**The density of states near the Fermi level and Fermi velocity of crystals that contain aluminium**

Here the calculated density of states near the Fermi level and Fermi velocity are shown for 10 crystals that contain aluminium. The values come from r2SCAN calculations carried out in GPAW 26.7.0. The calculations start from structures that were relaxed earlier with PBEsol. The mean atomic mass follows from the formula of each crystal, so it is known before any calculation is run.

```
crystal             DOS within 0.2 eV of the Fermi level (states/eV per atom)  mean Fermi velocity (×10⁵ m/s)  mean atomic mass (u)
AlCuPtRh (F-43m)                                                         0.59                           4.502                  97.1
ZrAlPd2 (Heusler)                                                        0.65                           4.155                  82.8
AlGaNiRu (P4mm)                                                          0.32                           5.581                  64.1
TiAlCoRh (P4mm)                                                          0.58                           2.886                  59.2
Al2CuRu (P4/mmm)                                                         0.28                           7.110                  54.6
Al2CoRu (P4/mmm)                                                         0.45                           4.784                  53.5
Al2NiRu (P4/mmm)                                                         0.33                           5.551                  53.4
AlNi (R-3m)                                                              0.37                           6.718                  42.8
TiAl2 (fluorite)                                                         0.61                           4.526                  33.9
Mg3Al (Cu3Au type)                                                       0.37                          10.277                  25.0
```

Across most of the table, the crystals with a higher density of states near the Fermi level are the ones with a lower Fermi velocity. One exception is Mg3Al compared with AlGaNiRu: its density of states near the Fermi level is higher, 0.37 states/eV per atom against 0.32 states/eV per atom, but its Fermi velocity of 10.277 ×10⁵ m/s is higher than the 5.581 ×10⁵ m/s of AlGaNiRu. Likewise, TiAl2 has a higher density of states near the Fermi level than TiAlCoRh (0.61 states/eV per atom and 0.58 states/eV per atom), while its Fermi velocity is higher than that of TiAlCoRh (4.526 ×10⁵ m/s and 2.886 ×10⁵ m/s). Among the crystals, 4 contain ruthenium. Their mean density of states near the Fermi level is 0.35 states/eV per atom, compared with 0.53 states/eV per atom for the remaining ones. The highest density of states near the Fermi level in the table belongs to ZrAlPd2 (0.65 states/eV per atom), and the lowest to Al2CuRu (0.28 states/eV per atom).